# Band gap, mean nearest-neighbour distance and formation energy of crystals that contain strontium from calculation

We calculate the band gap, mean nearest-neighbour distance and formation energy of 9 crystals that contain strontium with PBE, using VASP, and collect the results in the table below. The formula alone fixes the mean atomic mass, so this column does not come from the calculations.

| crystal | band gap (eV) | mean nearest-neighbour distance (Å) | formation energy (eV/atom) | mean atomic mass (u) |
|---|---|---|---|---|
| BaSrAs4O12 (P2/m) | 3.1 | 1.9546 | −1.7535 | 39.8 |
| BaSrCu4O4 (I-4m2) | 1.7 | 1.9915 | −1.3749 | 54.3 |
| SrCaTiSnO6 (Pmmm) | 2.8 | 2.1409 | −2.6198 | 39.0 |
| Ba2SrCaTi4O12 (I4/mmm) | 1.8 | 2.1476 | −3.0996 | 39.3 |
| SrNb2PbO6 (P4/mmm) | 0.0 | 2.1972 | −2.4397 | 57.7 |
| Sr2CoWS6 (Fm-3m) | 0.0 | 2.5302 | −0.8393 | 61.0 |
| SrPd2 (cubic Laves) | 0.0 | 2.9668 | −0.6292 | 100.2 |
| SrSnSe2 (Fd-3m) | 1.5 | 3.0967 | −1.2081 | 91.1 |
| Sr2LaIn (Heusler) | 0.0 | 3.6762 | 0.0323 | 107.2 |

The mean atomic mass and the band gap mostly move in opposite directions: where the mean atomic mass is higher, the band gap is usually smaller. SrSnSe2 does not fit this tendency: its mean atomic mass is higher than that of SrNb2PbO6 (91.1 u against 57.7 u), yet its band gap is larger, 1.5 eV against 0.0 eV. BaSrAs4O12 (39.8 u) and Ba2SrCaTi4O12 (39.3 u) hardly differ in mean atomic mass. Their band gap values, 3.1 eV and 1.8 eV, differ clearly. Split the table into the 5 crystals that contain oxygen and the rest. The mean band gap is 1.9 eV in the first group and 0.4 eV in the second. The results do not show whether all of these crystals can be made. Some are known only from calculations.